Table: mean nearest-neighbour distance, shear modulus and elastic constant C11 of crystals that contain lead

For 11 crystals that contain lead, the mean nearest-neighbour distance, shear modulus and elastic constant C11 were calculated with PET-OMat-S using UPET, and the results are collected in the table below.

```
crystal,structure,mean nearest-neighbour distance (Å),shear modulus (GPa),C11 (GPa)
Ag2Pb3,P-3m1,3.07,7.77,54.42
CaPbBi2,P4/mmm,3.49,9.59,45.40
CdPb4Te4Se,R3m,3.16,9.59,50.35
Si2SnPb5,P3m1,2.75,10.07,43.77
Ge2Pb3C,I-4m2,2.59,18.26,67.28
PbO,rock salt,2.63,35.63,155.73
Si5Pb,P3m1,2.41,35.66,118.28
Ge3Pb2C3,P3m1,2.10,39.12,234.60
Pt3Pb,Cu3Au type,2.92,40.28,216.07
ZnWPb2O6,Fm-3m,2.15,40.99,176.40
Nb2PbC,P6_3/mmc,2.43,71.27,236.36
```

Of the crystals in the table, CaPbBi2 has the largest mean nearest-neighbour distance (3.49 Å) and Ge3Pb2C3 the smallest mean nearest-neighbour distance (2.10 Å). On the whole, the shear modulus is lower where the mean nearest-neighbour distance is larger.

The trend does not hold everywhere. Compare Pt3Pb and Ge2Pb3C, with a mean nearest-neighbour distance of 2.92 Å and 2.59 Å respectively. Although Pt3Pb has the larger mean nearest-neighbour distance, its shear modulus of 40.28 GPa is higher than the 18.26 GPa found for Ge2Pb3C. With a mean nearest-neighbour distance of 2.41 Å, Si5Pb is very close to Nb2PbC (2.43 Å), but the shear modulus differs markedly between the two (35.66 GPa against 71.27 GPa).